Calculations were carried out with VASP at the LDA level for 11 crystals that contain barium. The band gap and volume per atom obtained are listed below. Unlike the other quantities, the mean atomic mass follows from the composition alone and was not obtained from the calculations.

| crystal | band gap (eV) | mean atomic mass (u) | volume per atom (Å³) |
|---|---|---|---|
| Ba2ScTaO6 (Fm-3m) | 3.067 | 59.66 | 13.454 |
| Ba2GeO4 (I4/mmm) | 2.674 | 58.76 | 14.168 |
| BaSrZrTiO6 (Pmm2) | 2.400 | 46.00 | 13.109 |
| BaCaTi2O6 (I-42m) | 1.964 | 36.91 | 11.643 |
| Ba4Zr3TaO12 (Im-3m) | 0.000 | 59.80 | 14.143 |
| BaFe2S4 (I4/m) | 0.000 | 53.89 | 18.659 |
| BaTiAg2Sb4 (P4mm) | 0.000 | 111.00 | 24.165 |
| Ba2Sn2Te3Se3 (Cm) | 0.000 | 113.18 | 32.835 |
| BaMnO3 (cubic perovskite) | 0.000 | 48.05 | 11.487 |
| Ba2ZrTaO6 (Fm-3m) | 0.000 | 64.28 | 13.775 |
| BaAl4 (I4/mmm) | 0.000 | 49.05 | 22.514 |

A tendency is observed for the mean atomic mass to be higher where the volume per atom is larger. BaAl4 goes against this: its volume per atom is larger than that of Ba2ZrTaO6 (22.514 Å³ against 13.775 Å³), yet its mean atomic mass is lower (49.05 u against 64.28 u). Among the crystals listed, the volume per atom is largest for Ba2Sn2Te3Se3, at 32.835 Å³, and smallest for BaMnO3, at 11.487 Å³. With LDA, volumes are generally obtained slightly too small, and densities correspondingly slightly too high.